Quantum ESPRESSO calculations at the PBEsol level gave the maximum shift of a host atom, defect formation energy, outward shift of the neighbours and density of states near the Fermi level of the 7 point defects in crystals that contain tellurium listed here.

```
crystal   crystal structure                                                defect  max. shift of a host atom (Å)  defect formation energy (eV)  mean outward shift of neighbours (Å)  DOS within 0.4 eV of the Fermi level (states/eV per atom)
Mn3Te2Se              P-3m1    Te-on-Mn antisite (next to 6 Te), cell of 24 atoms                           0.26                         1.017                                  0.26                                                        0.8
CaMn2Te3              P-3m1  Te vacancy (next to 3 Ca and 3 Mn), cell of 23 atoms                           0.15                         2.869                                  0.08                                                        0.4
TlCu2Te2             I4/mmm                   Cu-on-Tl antisite, cell of 25 atoms                           0.51                         1.526                                  0.01                                                        0.4
AlCuTe2               P-3m1                          Cu vacancy, cell of 35 atoms                           0.12                        -0.389                                  0.00                                                        0.3
PdTe              NiAs type                          Pd vacancy, cell of 31 atoms                           0.11                         0.526                                 -0.03                                                        0.5
Nb5Te4                 I4/m                          Te vacancy, cell of 26 atoms                           0.14                         3.199                                 -0.04                                                        0.7
InTe              rock salt                   In-on-Te antisite, cell of 32 atoms                           0.06                         1.326                                 -0.06                                                        0.4
```

The outward shift of the neighbours is largest for the Te-on-Mn antisite in Mn3Te2Se (0.26 Å) and smallest for the In-on-Te antisite in InTe (-0.06 Å). The outward shift of the neighbours tends to be larger where the maximum shift of a host atom is larger. Compare the Cu-on-Tl antisite in TlCu2Te2 and the Te-on-Mn antisite in Mn3Te2Se: the maximum shift of a host atom is 0.51 Å against 0.26 Å, the outward shift of the neighbours 0.01 Å against 0.26 Å, so the Cu-on-Tl antisite in TlCu2Te2 combines a larger maximum shift of a host atom with an outward shift of the neighbours that is smaller. Each defect is neutral, and its energy assumes that atoms are exchanged with the pure elements.